Calculated values of the distance to the site's neighbours and change in volume per atom are presented for 12 point defects in crystals that contain hafnium. The calculations were carried out with MACE at the MACE-MPA-0 level.

\begin{tabular}{lrrrr}
\hline
crystal & crystal structure & defect & mean distance to neighbours (Å) & change in volume (\%) \\
\hline
HfN & rock salt & Sb-doped, cell of 54 atoms & 2.34 & 1.2 \\
Ba2HfTaO6 & P4/mmm & 8.33\% N & 2.00 & 0.1 \\
Hf2Ti3C2N3 & Cm & 25\% Si & 2.42 & 5.1 \\
Sr2HfSnO6 & C2/m & 4.17\% F & 2.25 & 0.8 \\
Sr3HfTi2O9 & P-3m1 & Ni-doped, cell of 30 atoms & 1.96 & -1.0 \\
HfO2 & Pca2\_1 & 12.5\% Y & 2.31 & 3.4 \\
Zr2HfSnS2O6 & Fmm2 & Ti-doped, cell of 24 atoms & 1.91 & -2.1 \\
ZrHfTiN3 & P3m1 & W-doped, cell of 24 atoms & 2.22 & 0.2 \\
HfSnO4 & I4\_1/amd & Zr-doped, cell of 24 atoms & 2.27 & 0.6 \\
HfWN2 & P-6m2 & V-doped, cell of 36 atoms & 2.27 & -1.5 \\
HfPtSi & Pnma & In-doped, cell of 24 atoms & 2.80 & 2.7 \\
HfTiNO & R3m & 14.3\% F & 2.43 & 1.3 \\
\hline
\end{tabular}

In-doped HfPtSi shows the largest distance to the site's neighbours of the set (2.80 Å). At the other end lies Ti-doped Zr2HfSnS2O6, with 1.91 Å. In broad terms, the change in volume per atom tends to be larger where the distance to the site's neighbours is larger. V-doped HfWN2 and W-doped ZrHfTiN3 run counter to this tendency. The distance to the site's neighbours of V-doped HfWN2 (2.27 Å) exceeds that of W-doped ZrHfTiN3 (2.22 Å), whereas the change in volume per atom of V-doped HfWN2 (-1.5 %) is smaller than that of W-doped ZrHfTiN3 (0.2 %). A further exception is found for In-doped HfPtSi and Hf2Ti3C2N3 with 25% Si: In-doped HfPtSi has the larger distance to the site's neighbours of the two (2.80 Å against 2.42 Å), yet its change in volume per atom (2.7 %) is smaller than that of Hf2Ti3C2N3 with 25% Si (5.1 %). Despite an almost identical distance to the site's neighbours, at 2.42 Å for Hf2Ti3C2N3 with 25% Si and 2.43 Å for HfTiNO with 14.3% F, the two crystals differ markedly in change in volume per atom: 5.1 % against 1.3 %.